For 11 crystals of space group Cm, the table gives the mean nearest-neighbour distance, effective hole mass, density and minimum direct gap as calculated with PBE in SIESTA.

```
crystal      mean nearest-neighbour distance (Å)  hole mass (mₑ)  density (g/cm³)  minimum direct gap (eV)
Al3InO6                                    1.896            3.06              4.7                     2.91
Sc3InO6                                    2.062            2.63              4.5                     3.40
Rb2BrClO6                                  1.907            2.36              3.4                     3.62
NbVO5                                      1.776            2.19              3.9                     1.94
Al3Ga3In2N8                                1.955            0.51              5.3                     1.29
MgZnSe2                                    2.533            0.39              4.0                     1.85
ScIn3N4                                    2.155            0.32              5.8                     0.69
AlGa2In3N6                                 2.009            0.24              6.0                     0.62
Pb3TeSeS                                   3.018            0.21              7.5                     0.57
MgCd2HgTe4                                 2.836            0.18              5.6                     0.78
Si7Ge5                                     2.408            0.14              3.5                     0.63
```

- Where the minimum direct gap is larger, the density is usually lower.
- Al3InO6 and Si7Ge5 are an exception. With 2.91 eV against 0.63 eV, Al3InO6 has the larger minimum direct gap, yet its density of 4.7 g/cm³ is higher than the 3.5 g/cm³ of Si7Ge5.
- The density ranges from 3.4 g/cm³ for Rb2BrClO6 to 7.5 g/cm³ for Pb3TeSeS.